The table below gives the volume per atom and density of 12 crystals of space group P-3m1, calculated with r2SCAN in VASP 6.6.1. The mean atomic mass is simply derived from the formula and is not a calculated result.

\begin{tabular}{lrrr}
\hline
crystal & volume per atom (Å³) & density (g/cm³) & mean atomic mass (u) \\
\hline
Ta3Cu2 & 16.59 & 13.41 & 133.99 \\
Hf2TaC3 & 11.95 & 13.29 & 95.66 \\
Ag2Bi3 & 27.51 & 10.17 & 168.54 \\
In4Cu7Au & 15.39 & 9.90 & 91.76 \\
In3Ag2 & 22.93 & 8.11 & 112.04 \\
In2O3 & 12.41 & 7.43 & 55.53 \\
ZnSn2O3 & 13.79 & 7.04 & 58.47 \\
ZrTi2N3 & 10.38 & 6.10 & 38.16 \\
SrZn2Sb2 & 27.26 & 5.63 & 92.38 \\
CaSn2Sb2 & 32.16 & 5.38 & 104.20 \\
Y2GaInSe6 & 29.18 & 4.76 & 83.62 \\
Li2ZrN2 & 10.12 & 4.37 & 26.62 \\
\hline
\end{tabular}

There is a general tendency for the mean atomic mass to be higher where the volume per atom is larger. This does not hold for Y2GaInSe6 and Ta3Cu2. The volume per atom of Y2GaInSe6 is larger, at 29.18 Å³ against 16.59 Å³, but its mean atomic mass is lower, at 83.62 u against 133.99 u.

A further exception concerns In4Cu7Au and Hf2TaC3: In4Cu7Au has the larger volume per atom of the two (15.39 Å³ against 11.95 Å³), yet its mean atomic mass is lower than that of Hf2TaC3 (91.76 u against 95.66 u). Ag2Bi3 and SrZn2Sb2 have nearly the same volume per atom (27.51 Å³ and 27.26 Å³) but clearly different values of mean atomic mass (168.54 u and 92.38 u).